Calculations with PBE+D3(BJ), run in VASP 6.6.1, supplied the lattice parameter a and density of the 13 crystals with the rock-salt structure collected in the table below. One column stands apart: the mean atomic mass is read off the formula, not obtained from the calculations.

| crystal | mean atomic mass (u) | a (Å) | density (g/cm³) |
|---|---|---|---|
| BaS | 84.7 | 6.39 | 4.3 |
| BiSe | 144.0 | 6.08 | 8.5 |
| PbS | 119.6 | 5.93 | 7.6 |
| CaSe | 59.5 | 5.88 | 3.9 |
| EuS | 92.0 | 5.75 | 6.4 |
| ScS | 38.5 | 5.15 | 3.7 |
| NaH | 12.0 | 4.72 | 1.5 |
| ZrC | 51.6 | 4.67 | 6.7 |
| ZrN | 52.6 | 4.56 | 7.4 |
| HfN | 96.2 | 4.50 | 14.0 |
| FeO | 35.9 | 4.28 | 6.1 |
| TiN | 30.9 | 4.21 | 5.5 |
| LiF | 13.0 | 3.99 | 2.7 |

The largest lattice parameter a in the table belongs to BaS, at 6.39 Å, while LiF sits at the other end with 3.99 Å. As a rule, crystals with a larger lattice parameter a here also have a higher mean atomic mass, though the pattern is not without exceptions. The trend does not always hold. ScS has a larger lattice parameter a than HfN (5.15 Å against 4.50 Å), yet its mean atomic mass is lower: 38.5 u compared with 96.2 u. Likewise, the lattice parameter a of NaH is larger than that of FeO, 4.72 Å against 4.28 Å, and still its mean atomic mass is lower, with 12.0 u for NaH compared with 35.9 u for FeO.